The table below gives the maximum atomic spin moment and gap between filled and empty levels of 6 point defects in crystals that contain tungsten, calculated with r2SCAN+rVV10 in the unnamed code. The crystal structures were relaxed beforehand with a different method, r2SCAN.

```
crystal	crystal structure	defect	max. spin moment of an atom (μB)	gap between filled and empty levels (eV)
ZnWO4	P2/c	N-doped, cell of 24 atoms	0.56	0.8
SrWO4	I4_1/a	P-doped, cell of 24 atoms	0.32	0.8
WMoO6	P4cc	Mo vacancy, cell of 31 atoms	0.32	0.3
WMoSe2S2	–	Bi-doped, sheet, cell of 36 atoms	0.14	0.3
Cu2WP2Cl2	–	Cl vacancy, sheet, cell of 27 atoms	0.33	0.2
Li2CuWMoO8	P1	Cu-on-Li antisite (site 2 of 2), cell of 26 atoms	0.51	0.0
```

In this table there is no clear relation between maximum atomic spin moment and gap between filled and empty levels. Averaged over the 3 crystals that contain molybdenum, the gap between filled and empty levels is 0.2 eV, compared with 0.6 eV for the remaining ones.